# Formation energies in a set of crystals of space group C2/m

The table below lists the formation energies of 12 crystals of space group C2/m, as calculated with PBEsol in SIESTA 5.4.2. The mean atomic mass is not a result of the calculations but follows directly from the chemical formula.

| crystal | formation energy (eV/atom) | mean atomic mass (u) |
|---|---|---|
| V3WO8 | −2.424 | 38.72 |
| TiTa2VC4 | −0.758 | 63.59 |
| AlRuBi2O6 | −1.521 | 64.20 |
| NaFeO2 | −1.538 | 27.71 |
| Ta2NbTe6 | −0.374 | 135.60 |
| Hf4Al6AgAu | −0.471 | 98.39 |
| Sr2TaAlS6 | −1.553 | 57.55 |
| Nb2S5 | −0.796 | 49.44 |
| ZrTiSn2S8 | −0.968 | 52.75 |
| W2MoSi6 | −0.497 | 70.24 |
| SnPb4Te4S | −0.418 | 149.00 |
| Ti2MoSnS8 | −0.967 | 47.24 |

As a rule, those crystals whose formation energy is higher also have a mean atomic mass that is higher. An exception is Nb2S5 compared with AlRuBi2O6. Its formation energy is higher: −0.796 eV/atom versus −1.521 eV/atom. Its mean atomic mass is lower: 49.44 u versus 64.20 u. A further counterexample is provided by Ti2MoSnS8 and Sr2TaAlS6. Although the formation energy of Ti2MoSnS8 is higher (−0.967 eV/atom against −1.553 eV/atom), its mean atomic mass is lower, at 47.24 u as opposed to 57.55 u for Sr2TaAlS6.